**Crystals of the NiAs type and their lattice parameter c and volume per atom**

Listed here are 18 crystals of the NiAs type with their lattice parameter c and volume per atom. The values come from calculations with SevenNet-l3i5, run in SevenNet.

```json
[
  {"crystal": "CdTe", "c (Å)": 7.15, "volume per atom (Å³)": 29.1},
  {"crystal": "CoSe", "c (Å)": 5.22, "volume per atom (Å³)": 14.6},
  {"crystal": "RhBi", "c (Å)": 5.75, "volume per atom (Å³)": 21.7},
  {"crystal": "MoC", "c (Å)": 5.65, "volume per atom (Å³)": 10.5},
  {"crystal": "CoTe", "c (Å)": 5.32, "volume per atom (Å³)": 17.5},
  {"crystal": "CuIr", "c (Å)": 8.66, "volume per atom (Å³)": 13.6},
  {"crystal": "NiSb", "c (Å)": 5.13, "volume per atom (Å³)": 17.5},
  {"crystal": "MnSb", "c (Å)": 5.60, "volume per atom (Å³)": 20.4},
  {"crystal": "HfN", "c (Å)": 5.44, "volume per atom (Å³)": 11.7},
  {"crystal": "TiSb", "c (Å)": 6.26, "volume per atom (Å³)": 22.2},
  {"crystal": "ZnAu", "c (Å)": 5.60, "volume per atom (Å³)": 19.3},
  {"crystal": "PtBi", "c (Å)": 5.60, "volume per atom (Å³)": 23.7},
  {"crystal": "GaAs", "c (Å)": 6.42, "volume per atom (Å³)": 19.9},
  {"crystal": "CuPt", "c (Å)": 8.59, "volume per atom (Å³)": 14.0},
  {"crystal": "CoCu", "c (Å)": 8.45, "volume per atom (Å³)": 11.5},
  {"crystal": "VS", "c (Å)": 6.12, "volume per atom (Å³)": 13.3},
  {"crystal": "CrTe", "c (Å)": 6.30, "volume per atom (Å³)": 23.3},
  {"crystal": "SiSn", "c (Å)": 6.96, "volume per atom (Å³)": 23.1}
]
```

Across these crystals, lattice parameters c and volumes per atom vary without evident connection. In this set the lattice parameter c is largest for CuIr (8.66 Å) and smallest for NiSb (5.13 Å). MoC and PtBi have nearly the same lattice parameter c, 5.65 Å and 5.60 Å, but clearly different volumes per atom, 10.5 Å³ and 23.7 Å³. Split by whether they contain copper, the crystals give mean lattice parameters c of 8.57 Å for the 3 that do and 5.90 Å for the others.